# Distance to the site's neighbours and change in volume per atom for point defects in crystals that contain selenium

Below are 9 point defects in crystals that contain selenium with their distance to the site's neighbours and change in volume per atom. All values come from PET-OMat-S calculations run in UPET.

```
crystal,crystal structure,defect,mean distance to neighbours (Å),change in volume (%)
Be4Se3S,P-43m,"Br-doped, cell of 32 atoms",2.435,1.560
AlGaCu2Se4,I-4,"Mn-doped, cell of 32 atoms",2.515,1.389
LaCuSeO,P4/nmm,12.5% Sr,2.496,1.172
Zn3CdSe2S2,P3m1,"P-doped, cell of 32 atoms",2.325,0.617
MgSe,zinc blende,"W-doped, cell of 54 atoms",2.550,-0.088
MgCd4Se4S,Imm2,25% As,2.694,-0.399
Pb6SeS5,P-3m1,5.56% Cu,2.772,-0.685
CaCdSeS,Pmm2,25% Ga,2.524,-1.216
Pb6Se5S,C2/m,20% P,2.941,-3.263
```

Of all entries, Pb6Se5S with 20% P reaches the largest distance to the site's neighbours with 2.941 Å, while P-doped Zn3CdSe2S2 stays at 2.325 Å, the smallest value listed. There is a general tendency for the distance to the site's neighbours to be smaller in crystals where the change in volume per atom is larger. The tendency does not hold for Mn-doped AlGaCu2Se4 and P-doped Zn3CdSe2S2. With a change in volume per atom of 1.389 % against 0.617 %, Mn-doped AlGaCu2Se4 still has a distance to the site's neighbours of 2.515 Å, which is larger than the 2.325 Å of P-doped Zn3CdSe2S2.